**Results for crystals that contain mercury: elastic constant C33 and elastic constant C11**

The table lists elastic constant C33 and elastic constant C11 for 8 crystals that contain mercury. All values were calculated with PBEsol in the unnamed plane-wave code.

| crystal | C33 (GPa) | C11 (GPa) |
|---|---|---|
| AlHg2 (I4/mmm) | 73.8 | 67 |
| ZnCdHgTe3 (P3m1) | 75.6 | 68 |
| Hg4Te3Se (P-4m2) | 53.4 | 68 |
| BeCdHgSe3 (P3m1) | 119.1 | 73 |
| GaHgSbTe (R3m) | 91.6 | 74 |
| HgSnPb2Te4 (P4/mmm) | 90.1 | 76 |
| Zn3Hg3Se2S4 (P3m1) | 118.5 | 88 |
| Cd2HgO3 (R-3m) | 251.4 | 132 |

A higher elastic constant C33 goes with a higher elastic constant C11 in most cases here. Not every pair fits. For BeCdHgSe3 the elastic constant C33 is 119.1 GPa, for HgSnPb2Te4 it is 90.1 GPa, so BeCdHgSe3 has the higher elastic constant C33. Its elastic constant C11, 73 GPa, is still lower than that of HgSnPb2Te4, 76 GPa.

The 4 crystals that contain tellurium have a mean elastic constant C11 of 72 GPa. The rest average 90 GPa. At 132 GPa, the elastic constant C11 of Cd2HgO3 is the highest here. The elastic constant C11 of AlHg2, 67 GPa, is the lowest.